# Density, mean nearest-neighbour distance and formation energy of crystals of space group Pm

The table below lists the density, mean nearest-neighbour distance and formation energy of 16 crystals of space group Pm, which we calculate with LDA in VASP. The mean atomic mass needs no calculation, since the formula fixes it.

| crystal | density (g/cm³) | mean atomic mass (u) | mean nearest-neighbour distance (Å) | formation energy (eV/atom) |
|---|---|---|---|---|
| TiNi2PdSi4 | 6.068 | 48.00 | 2.3628 | -0.4755 |
| BaCaSn2O6 | 6.347 | 51.08 | 2.1386 | -2.5451 |
| Mn2Fe5PtB4 | 9.893 | 52.29 | 2.0556 | -0.3468 |
| Mn4Co3IrSi4 | 8.479 | 58.43 | 2.2796 | -0.4173 |
| MgZnCd4SeS5 | 4.634 | 64.88 | 2.4236 | -0.8004 |
| Zr6HfTaSi8 | 7.059 | 70.72 | 2.5576 | -0.9374 |
| Zn8Cd2Te3Se4S3 | 5.504 | 77.14 | 2.4105 | -0.5785 |
| Al2Ni4BiSb | 8.909 | 77.43 | 2.4502 | -0.2907 |
| AlIn4SbAsP3 | 4.952 | 77.59 | 2.5306 | -0.1837 |
| Al2In8Sb3AsP6 | 4.990 | 79.93 | 2.5402 | -0.1577 |
| GaSb7As8 | 6.612 | 95.09 | 2.6768 | 0.0007 |
| AlGaIn2Sb3As | 5.420 | 95.82 | 2.6102 | -0.1202 |
| AlGa3In2Sb6 | 5.535 | 99.70 | 2.6596 | -0.0914 |
| PdPt3Si3Ge | 11.782 | 106.07 | 2.4275 | -0.6574 |
| InSb3Te5Se | 6.735 | 119.71 | 2.9436 | -0.1767 |
| Pt8Si5Ge3 | 13.091 | 119.93 | 2.4255 | -0.6476 |

Most crystals that have a larger mean nearest-neighbour distance also show a higher mean atomic mass. Compare Zr6HfTaSi8 with Pt8Si5Ge3: Zr6HfTaSi8 has the larger mean nearest-neighbour distance, 2.5576 Å against 2.4255 Å, while its mean atomic mass of 70.72 u is lower than the 119.93 u of Pt8Si5Ge3. A further case is Al2In8Sb3AsP6, which has a larger mean nearest-neighbour distance than PdPt3Si3Ge (2.5402 Å and 2.4275 Å) but a mean atomic mass that is lower than the one for PdPt3Si3Ge (79.93 u versus 106.07 u). At the top of the range for mean nearest-neighbour distance stands InSb3Te5Se with 2.9436 Å. At the bottom stands Mn2Fe5PtB4 with 2.0556 Å.